Films that contain niobium: computed work function and density of states near the Fermi level

The table below lists the work function and density of states near the Fermi level of 9 films that contain niobium, all calculated with r2SCAN in VASP. The crystal structures had been relaxed beforehand with PBEsol.

```
crystal           crystal structure                    film  work function (eV)  DOS within 0.2 eV of the Fermi level (states/eV per atom)
Nb2WMo(010)                    Cmmm                   4.5 Å               4.556                                                      1.031
NbIr(101)                         –  9 Å, Nb at the surface               4.623                                                      0.813
NbSi2(0001)                  P6_422                  11.0 Å               4.053                                                      0.698
NbMo2(010)                     Fmmm                  11.3 Å               4.532                                                      0.668
NbPSe(100)                     Immm                   5.1 Å               4.549                                                      0.645
Ti2Ta2Nb2C3(001)               C2/m                  21.7 Å               4.509                                                      0.539
TaNb2N3(010)                     Cm                   8.8 Å               4.287                                                      0.488
Nb2SbAsP2(100)                    –  8 Å, Sb at the surface               3.854                                                      0.420
TiNbC2(11-20)                  R-3m                   9.3 Å               3.856                                                      0.338
```

Of all the entries, Nb2WMo(010) reaches the highest density of states near the Fermi level and TiNbC2(11-20) the lowest density of states near the Fermi level, at 1.031 states/eV per atom and 0.338 states/eV per atom respectively. Where the density of states near the Fermi level is higher, the work function is mostly larger too. Compared with NbPSe(100), NbSi2(0001) has the higher density of states near the Fermi level (0.698 states/eV per atom against 0.645 states/eV per atom). Even so, its work function is smaller: 4.053 eV against 4.549 eV.